Listed here are the effective hole mass, effective electron mass and band gap of 6 crystals of four elements, each value calculated with PBE+D3(BJ) in GPAW. All calculations start from structures that I relaxed earlier with PBEsol.

| crystal | structure | hole mass (mₑ) | electron mass (mₑ) | band gap (eV) |
|---|---|---|---|---|
| AlGa2As2P | C2 | 0.2 | 0.1 | 1.3 |
| AlGaInN3 | Cc | 0.5 | 0.2 | 1.8 |
| Mg6P3BrCl2 | R32 | 0.6 | 0.3 | 1.1 |
| CdGeH2O4 | Pm | 1.5 | 0.3 | 1.3 |
| Al2Ag2SeS3 | C2 | 0.6 | 0.2 | 1.7 |
| Mg2GeH2O5 | Imm2 | 5.9 | 0.4 | 3.8 |

In most pairs of crystals, the one with the larger effective electron mass also has the larger effective hole mass. Not all of the crystals here are known to be makeable, and calculations of this kind do not decide it. Some exist only on paper.